## Computed minimum direct gap and volume per atom for crystals that contain mercury

I calculated the minimum direct gap and volume per atom of 10 crystals that contain mercury with LDA in SIESTA 5.4.2, and the table below lists the results. Unlike the other columns, the mean atomic mass is not computed but read off the formula.

| crystal | structure | minimum direct gap (eV) | volume per atom (Å³) | mean atomic mass (u) |
|---|---|---|---|---|
| Hg2PbTe2Se | Imm2 | 0.57 | 35.8 | 157.1 |
| ZnHg2PbTe4 | R3m | 0.52 | 34.6 | 148.0 |
| Ga2HgSe4 | I-4 | 0.91 | 24.8 | 93.7 |
| MgCdHg3S5 | Imm2 | 0.47 | 24.0 | 89.9 |
| ZnHgS2 | Cm | 0.59 | 21.7 | 82.5 |
| ZnCdHgS3 | P3m1 | 0.62 | 22.1 | 79.1 |
| TiHgBi2O6 | P4mm | 2.04 | 14.4 | 76.2 |
| BeHgS2 | P6_3mc | 0.80 | 18.7 | 68.4 |
| Mg5Hg3SeS7 | P3m1 | 0.75 | 23.7 | 64.2 |
| Al2HgS4 | spinel | 1.64 | 19.0 | 54.7 |

The minimum direct gap runs from 0.47 eV for MgCdHg3S5 up to 2.04 eV for TiHgBi2O6. Where the minimum direct gap is larger, the volume per atom is usually smaller. The rule is not strict. Compare Ga2HgSe4 and ZnHgS2. The minimum direct gap of Ga2HgSe4 is larger (0.91 eV against 0.59 eV), and still its volume per atom is larger (24.8 Å³ against 21.7 Å³).